Minimum direct gaps of crystals of space group P3m1 that contain sulfur

Calculated values of the minimum direct gaps for 17 crystals of space group P3m1 that contain sulfur are collected in the table. The calculations used PBE0@PBE in GPAW 26.7.0. The crystal structures were relaxed beforehand with rev-vdW-DF2, a different method from the one used for these values. The mean atomic mass is not a result of the calculations. It follows directly from the formula.

<table>
<tr><th>crystal</th><th>mean atomic mass (u)</th><th>minimum direct gap (eV)</th></tr>
<tr><td>W2SeS3</td><td>90.5</td><td>2.606</td></tr>
<tr><td>W2TeS3</td><td>98.6</td><td>2.301</td></tr>
<tr><td>WMo2S6</td><td>63.1</td><td>2.753</td></tr>
<tr><td>SnSeS</td><td>76.6</td><td>2.581</td></tr>
<tr><td>Mo2SeS3</td><td>61.2</td><td>2.482</td></tr>
<tr><td>HfPtSe2S2</td><td>99.3</td><td>2.578</td></tr>
<tr><td>ZrHfSeS3</td><td>74.1</td><td>2.789</td></tr>
<tr><td>GeBi3SbS7</td><td>87.1</td><td>1.535</td></tr>
<tr><td>HfSnSeS3</td><td>78.7</td><td>2.868</td></tr>
<tr><td>ZrPbS4</td><td>71.1</td><td>1.826</td></tr>
<tr><td>Sn2SeS3</td><td>68.8</td><td>2.429</td></tr>
<tr><td>ZrSnS4</td><td>56.4</td><td>3.145</td></tr>
<tr><td>W3MoSe7S</td><td>102.7</td><td>2.395</td></tr>
<tr><td>Zr2SeS3</td><td>59.6</td><td>2.731</td></tr>
<tr><td>WMo2Se2S4</td><td>73.5</td><td>2.308</td></tr>
<tr><td>HfSeS</td><td>96.5</td><td>3.213</td></tr>
<tr><td>Mo4TeSe5S2</td><td>80.9</td><td>1.452</td></tr>
</table>

For the minimum direct gap, the extremes are HfSeS at 3.213 eV and Mo4TeSe5S2 at 1.452 eV. For these crystals, the minimum direct gap does not follow the mean atomic mass in any clear way. A mean minimum direct gap of 2.862 eV is found for the 4 crystals that contain hafnium, and one of 2.350 eV for the others.